Listed are 13 crystals of space group P-6m2 and their formation energy and shear modulus. The calculations used PBEsol and were carried out in VASP.

| crystal | formation energy (eV/atom) | shear modulus (GPa) |
|---|---|---|
| In3IBr2 | -0.620 | 5 |
| Ca2BrCl3 | -2.196 | 7 |
| KHfPBr2 | -1.209 | 7 |
| CsSn2AsBr2 | -0.766 | 13 |
| Fe2AsI | 0.142 | 17 |
| Y4P2Se3 | -1.379 | 19 |
| LaYBe3As4 | -0.503 | 31 |
| Y2Be3As4 | -0.508 | 32 |
| CaPbO2 | -1.923 | 34 |
| Zn3Pt | -0.199 | 45 |
| Ga2CuAgO4 | -1.367 | 54 |
| Zr4AlSiN2 | -1.270 | 97 |
| Zr2Mo3N5 | -0.942 | 165 |

The formation energy ranges from -2.196 eV/atom for Ca2BrCl3 to 0.142 eV/atom for Fe2AsI. The formation energy does not follow the shear modulus in any consistent way here. The mean formation energy is -0.409 eV/atom for the 4 crystals that contain arsenic and -1.234 eV/atom for all others.